Mean nearest-neighbour distance, band gap and density of crystals that contain chlorine

The table below lists the mean nearest-neighbour distance, band gap and density of 13 crystals that contain chlorine, all calculated with AM05 in Quantum ESPRESSO.

| crystal | structure | mean nearest-neighbour distance (Å) | band gap (eV) | density (g/cm³) |
|---|---|---|---|---|
| Hg3S2Cl2 | I2_13 | 2.5462 | 2.048 | 6.60 |
| LaClO | P4/nmm | 2.6284 | 4.140 | 5.49 |
| Cs2LiInCl6 | Fm-3m | 2.7726 | 2.877 | 3.56 |
| PbClF | half-Heusler | 2.8304 | 3.763 | 6.22 |
| Cs2LiYCl6 | Fm-3m | 2.8435 | 4.953 | 3.27 |
| CsGeCl3 | cubic perovskite | 2.8489 | 0.771 | 3.55 |
| BaClF | half-Heusler | 2.9682 | 6.021 | 3.95 |
| K2TlBiCl6 | Fm-3m | 2.9888 | 1.972 | 3.18 |
| Cs2TlBiCl6 | Fm-3m | 3.0051 | 2.073 | 3.93 |
| CsPbCl3 | cubic perovskite | 3.0676 | 1.988 | 4.08 |
| Ba2PCl | R-3m | 3.2147 | 1.215 | 4.04 |
| CsRbCl2 | P4/mmm | 3.5234 | 4.869 | 3.57 |
| CsCl | CsCl type | 3.5963 | 5.131 | 3.90 |

Of all the crystals in the table, BaClF has the largest band gap, 6.021 eV, and CsGeCl3 the smallest, 0.771 eV. The band gap and the mean nearest-neighbour distance do not appear to be related in any clear way for these crystals.